We calculated the volume per atom, Poisson's ratio and elastic constant C44 for 8 crystals of space group P3m1, using MACE-MPA-0 in MACE 0.3.16, and collected the results in the table that follows.

```
crystal     volume per atom (Å³)  Poisson's ratio  C44 (GPa)
ZrNbWC3                    11.52            0.289        201
Hg2TeSe                    34.06            0.342         12
ScAl2GaN4                  11.80            0.306         48
CoCuAgIr                   14.09            0.333         35
AlNiCu                     12.43            0.335         51
LiCrAsCl                   18.27            0.303         17
Al2GaB3Sb6                 23.73            0.322         26
CoPdPt                     14.34            0.330         70
```

On the whole, the higher the elastic constant C44, the smaller the volume per atom, as a rule rather than without fail. The tendency does not hold for every pair. CoPdPt has the higher elastic constant C44 (70 GPa against 48 GPa for ScAl2GaN4), yet its volume per atom of 14.34 Å³ is larger than that of ScAl2GaN4, at 11.80 Å³.